The table lists the maximum zone-centre phonon frequency without LO shift, minimum optical phonon frequency and lattice parameter a of 8 crystals of space group I-4m2 that contain germanium, which I calculated with HSE06 in the unnamed plane-wave code.

| crystal | max. phonon at Γ, no LO shift (cm⁻¹) | min. optical phonon at Γ (cm⁻¹) | a (Å) |
|---|---|---|---|
| Hf2SiGeO8 | 992.9 | 137 | 6.64 |
| SrCuPdGe2 | 199.5 | 47 | 4.38 |
| SrCuAgGe2 | 214.7 | 62 | 4.40 |
| Ti2SiGeO8 | 988.3 | 115 | 6.29 |
| Zr2SiGeO8 | 982.4 | 132 | 6.66 |
| SrZnCuGe2 | 227.1 | 62 | 4.28 |
| SiGeSn2O8 | 973.0 | 111 | 6.51 |
| SrCuAuGe2 | 222.1 | 40 | 4.40 |

Of all entries, Zr2SiGeO8 shows the largest lattice parameter a, at 6.66 Å, while the smallest lattice parameter a belongs to SrZnCuGe2, at 4.28 Å. Crystals with a higher minimum optical phonon frequency mostly have a larger lattice parameter a as well. An exception to this tendency: SrZnCuGe2 has a minimum optical phonon frequency of 62 cm⁻¹, above the 40 cm⁻¹ of SrCuAuGe2, but its lattice parameter a (4.28 Å) is smaller than that of SrCuAuGe2 (4.40 Å).